For 16 crystals of space group C2/m that contain silicon, the formation energy, shear modulus and bulk modulus below were calculated with MACE-MPA-0 using MACE 0.3.16.

```json
[
  {"crystal": "ZnTl2SiS4", "formation energy (eV/atom)": -0.4232, "shear modulus (GPa)": 14, "bulk modulus (GPa)": 27},
  {"crystal": "V2CoNiSi8", "formation energy (eV/atom)": -0.2642, "shear modulus (GPa)": 60, "bulk modulus (GPa)": 112},
  {"crystal": "HfSi2Ge4SnO16", "formation energy (eV/atom)": -2.2049, "shear modulus (GPa)": 127, "bulk modulus (GPa)": 215},
  {"crystal": "Mg4SiGeO8", "formation energy (eV/atom)": -2.6268, "shear modulus (GPa)": 79, "bulk modulus (GPa)": 146},
  {"crystal": "WSiGe", "formation energy (eV/atom)": -0.1517, "shear modulus (GPa)": 163, "bulk modulus (GPa)": 234},
  {"crystal": "Sr6Si2SO", "formation energy (eV/atom)": -1.1092, "shear modulus (GPa)": 16, "bulk modulus (GPa)": 36},
  {"crystal": "NbW3Si8", "formation energy (eV/atom)": -0.3935, "shear modulus (GPa)": 179, "bulk modulus (GPa)": 274},
  {"crystal": "Pd5Si3Ge2", "formation energy (eV/atom)": -0.3596, "shear modulus (GPa)": 16, "bulk modulus (GPa)": 78},
  {"crystal": "Pd3PtSi8", "formation energy (eV/atom)": -0.3024, "shear modulus (GPa)": 48, "bulk modulus (GPa)": 152},
  {"crystal": "Mg2Zn2SiGeS8", "formation energy (eV/atom)": -0.6541, "shear modulus (GPa)": 24, "bulk modulus (GPa)": 73},
  {"crystal": "Co4PtSi10", "formation energy (eV/atom)": -0.4779, "shear modulus (GPa)": 51, "bulk modulus (GPa)": 170},
  {"crystal": "SiGe3Sn2N8", "formation energy (eV/atom)": -0.0445, "shear modulus (GPa)": 121, "bulk modulus (GPa)": 191},
  {"crystal": "Y2Re4Si2BC", "formation energy (eV/atom)": -0.5005, "shear modulus (GPa)": 63, "bulk modulus (GPa)": 177},
  {"crystal": "Lu2Si2O7", "formation energy (eV/atom)": -3.4555, "shear modulus (GPa)": 71, "bulk modulus (GPa)": 154},
  {"crystal": "Zr3Si2O10", "formation energy (eV/atom)": -3.0603, "shear modulus (GPa)": 48, "bulk modulus (GPa)": 77},
  {"crystal": "Co3Ir2Si10", "formation energy (eV/atom)": -0.4758, "shear modulus (GPa)": 44, "bulk modulus (GPa)": 178}
]
```

As a rule, the bulk modulus is higher where the shear modulus is higher. Against this, Mg4SiGeO8 has a higher shear modulus than Co3Ir2Si10 (79 GPa against 44 GPa) but a lower bulk modulus (146 GPa against 178 GPa).